## Mean nearest-neighbour distance, work function and density of states near the Fermi level across sheets that contain tantalum

Take 7 sheets that contain tantalum. Their mean nearest-neighbour distance, work function and density of states near the Fermi level, as listed below, were obtained from PBE+rVV10L calculations in VASP 6.6.1.

\begin{tabular}{lrrrr}
\hline
crystal & form & mean nearest-neighbour distance (Å) & work function (eV) & DOS within 0.2 eV of the Fermi level (states/eV per atom) \\
\hline
Ta2SiTe2 & single layer & 2.651 & 4.5 & 0.28 \\
Ta2SiSe2 & single layer & 2.567 & 4.8 & 0.34 \\
Ta2SiS2 & single layer & 2.515 & 5.1 & 0.35 \\
TaSbSe4 & single layer & 2.632 & 5.2 & 0.18 \\
TaSe2 & single layer & 2.610 & 5.4 & 0.81 \\
ZrTiTaS6 & single layer & 2.468 & 5.4 & 0.43 \\
TaS2 & 3 layers & 2.478 & 6.0 & 0.74 \\
\hline
\end{tabular}

In the table, TaSe2 has the highest density of states near the Fermi level. That value is 0.81 states/eV per atom. At the other end sits TaSbSe4, with 0.18 states/eV per atom. Now compare the density of states near the Fermi level with the work function. Crystals whose density of states near the Fermi level is higher mostly have a larger work function too. This is a tendency, not a strict rule. Ta2SiSe2 and TaSbSe4 break the pattern. The density of states near the Fermi level of Ta2SiSe2 is higher: 0.34 states/eV per atom against 0.18 states/eV per atom. But its work function is smaller: 4.8 eV against 5.2 eV. Now split the table. 3 crystals contain silicon. Their mean density of states near the Fermi level is 0.32 states/eV per atom. The others average 0.54 states/eV per atom.